In this example we consider 6 films with (100) faces that contain sulfur. For each of them the band gap, surface energy and mean nearest-neighbour distance were calculated at the r2SCAN level using VASP 6.6.1, and the results are collected in the following table.

```
crystal       crystal structure    film  band gap (eV)  surface energy (J/m²)  mean nearest-neighbour distance (Å)
K2S3(100)                Cmc2_1  10.8 Å          1.752                   0.30                               2.5026
GaInS3(100)                C2/m   8.0 Å          1.963                   0.31                               2.3558
MgCd2S3(100)             Pmn2_1   4.1 Å          2.974                   0.45                               2.4143
SrAgSF(100)              P4/nmm   6.1 Å          0.954                   0.88                               2.4462
Pd4S(100)               P-42_1c  10.2 Å          0.000                   1.46                               2.3095
FeS2(100)                  Pnnm  11.0 Å          0.000                   2.05                               2.1600
```

The surface energy ranges from 0.30 J/m² for K2S3(100) to 2.05 J/m² for FeS2(100). When we compare mean nearest-neighbour distance and surface energy, we find that they tend to move in opposite directions: a larger mean nearest-neighbour distance mostly goes with a lower surface energy. Not every crystal fits this picture. For SrAgSF(100) the mean nearest-neighbour distance is 2.4462 Å, which is larger than the 2.3558 Å of GaInS3(100), but for GaInS3(100) the surface energy is 0.31 J/m², and that of SrAgSF(100), 0.88 J/m², is higher.